Density, band gap and Fermi velocity in crystals that contain tin

For 7 crystals that contain tin, the density, band gap and Fermi velocity given below were calculated with LAK, using VASP.

| crystal | structure | density (g/cm³) | band gap (eV) | mean Fermi velocity (×10⁵ m/s) |
|---|---|---|---|---|
| TiSn | NiAs type | 6.0 | 0.00 | 3.340 |
| CoSn | NiAs type | 8.4 | 0.00 | 3.485 |
| Ni3Sn | Fm-3m | 9.3 | 0.00 | 4.579 |
| Ni2CuSn | Heusler | 9.1 | 0.00 | 6.125 |
| CuSn | NiAs type | 7.7 | 0.00 | 11.508 |
| GeSn | I-4m2 | 6.4 | 0.00 | 12.313 |
| CuSn | R-3m | 7.7 | 0.00 | 12.783 |

The highest and lowest values of the density are those of Ni3Sn (9.3 g/cm³) and TiSn (6.0 g/cm³). In this table the density and the Fermi velocity show no clear relation.